## Comparing crystals that contain titanium by densities of states near the Fermi level

Using r2SCAN+rVV10 in VASP 6.6.1, we calculated the densities of states near the Fermi level of 11 crystals that contain titanium, and the results are collected in the table below. The structures used here come from an earlier relaxation with PBEsol, a different method from the one used for the values. The figure for mean atomic mass is no product of the calculations: the formula fixes it.

```
crystal,mean atomic mass (u),DOS within 0.2 eV of the Fermi level (states/eV per atom)
TiNbC2 (R-3m),41.2,0.296
TiGe2 (Fddd),64.4,0.326
Ti2NbCN2 (Immm),38.1,0.351
TiNbSi4 (Amm2),42.2,0.373
Ti3Zn5 (P4/mmm),58.8,0.379
TiTa2CN2 (P-3m1),75.0,0.388
Ti4Al2CN (P-3m1),33.9,0.426
Ti2O3 (R-3c),28.7,0.516
TiAg (P4/nmm),77.9,0.529
MgTi (CsCl type),36.1,0.727
TiNi2W (P4/mmm),87.3,0.731
```

There is no obvious pattern linking the mean atomic mass to the density of states near the Fermi level in this set.